Maximum gap near the Fermi level and defect formation energy of silicon vacancies: calculated values

We calculated the maximum gap near the Fermi level and defect formation energy of 7 silicon vacancies with PBEsol, running GPAW, and the values are set out in the table below.

| crystal | crystal structure | defect | max. gap near the Fermi level (eV) | defect formation energy (eV) |
|---|---|---|---|---|
| CaMgSi | Pnma | Si vacancy, cell of 23 atoms | 0.261 | 2.17 |
| TiSiC2 | P6_3mc | Si vacancy, cell of 31 atoms | 0.619 | 5.06 |
| SiPb2Se4 | P2_1/c | Si vacancy, cell of 27 atoms | 0.849 | 2.84 |
| MgSiN2 | P3m1 | Si vacancy, cell of 35 atoms | 1.876 | 7.52 |
| Si3N4 | P31c | Si vacancy (site 1 of 2), cell of 27 atoms | 2.627 | 9.77 |
| SiO2 | P3_121 | Si vacancy, cell of 26 atoms | 3.873 | 7.77 |
| NaAlSi2O6 | C2/c | Si vacancy, cell of 39 atoms | 4.109 | 15.18 |

In most cases, a crystal with a larger maximum gap near the Fermi level than another also had a higher defect formation energy. One exception was the Si vacancy in SiPb2Se4: its maximum gap near the Fermi level was larger than that of the Si vacancy in TiSiC2 (0.849 eV against 0.619 eV), yet its defect formation energy, 2.84 eV, was lower than the 5.06 eV of the Si vacancy in TiSiC2. The largest maximum gap near the Fermi level in the table was that of the Si vacancy in NaAlSi2O6, 4.109 eV, and the smallest was that of the Si vacancy in CaMgSi, 0.261 eV.

All defects were treated as neutral. Their energies were given for atoms exchanged with the pure elements.